### Table of band gap, electron affinity and ionisation energy for films with (100) faces

Below are the calculated band gap, electron affinity and ionisation energy of 13 films with (100) faces. All values come from LDA calculations in CP2K 2026.2. All calculations start from structures relaxed with PBE.

| crystal | crystal structure | film | band gap (eV) | electron affinity (eV) | ionisation energy (eV) |
|---|---|---|---|---|---|
| CO2(100) | P4_12_12 | 8.2 Å | 5.0 | 4.7 | 9.6 |
| Al2O3(100) | Pbcn | 7.1 Å | 4.0 | 2.4 | 6.4 |
| ScInO3(100) | C2/m | 5.8 Å | 2.5 | 4.5 | 6.9 |
| Al2GaAs2N(100) | Imm2 | 3.8 Å | 2.1 | 3.6 | 5.7 |
| TiO2(100) | P4_2/mnm | 7.0 Å | 1.9 | 6.2 | 8.1 |
| ZrSO(100) | P4/nmm | 9.0 Å | 1.6 | 4.7 | 6.3 |
| Ga2SeS2(100) | Imm2 | 5.6 Å | 1.5 | 4.4 | 5.9 |
| Ga5AsP4(100) | Imm2 | 7.9 Å | 1.2 | 4.2 | 5.4 |
| GaInAsP(100) | Pmn2_1 | 8.3 Å | 1.1 | 4.1 | 5.3 |
| Si2Ge3Sn(100) | I-4m2 | 6.1 Å, H-capped | 1.1 | 3.3 | 4.4 |
| In5AsP4(100) | I-4m2 | 8.5 Å | 1.0 | 4.3 | 5.3 |
| Sn4PbSe5(100) | I4/mmm | 8.6 Å | 0.8 | 4.1 | 4.9 |
| Si3GeC2(100) | Imm2 | 6.5 Å | 0.3 | 4.9 | 5.2 |

The band gap ranges from 0.3 eV for Si3GeC2(100) to 5.0 eV for CO2(100). Crystals with a larger band gap mostly have a higher ionisation energy as well. Al2O3(100) does not follow this tendency: its band gap is larger than that of TiO2(100) (4.0 eV compared with 1.9 eV), yet its ionisation energy is lower (6.4 eV compared with 8.1 eV). Another case is Al2GaAs2N(100), whose band gap (2.1 eV) is larger than that of ZrSO(100) (1.6 eV), while its ionisation energy (5.7 eV) is lower than that of ZrSO(100) (6.3 eV).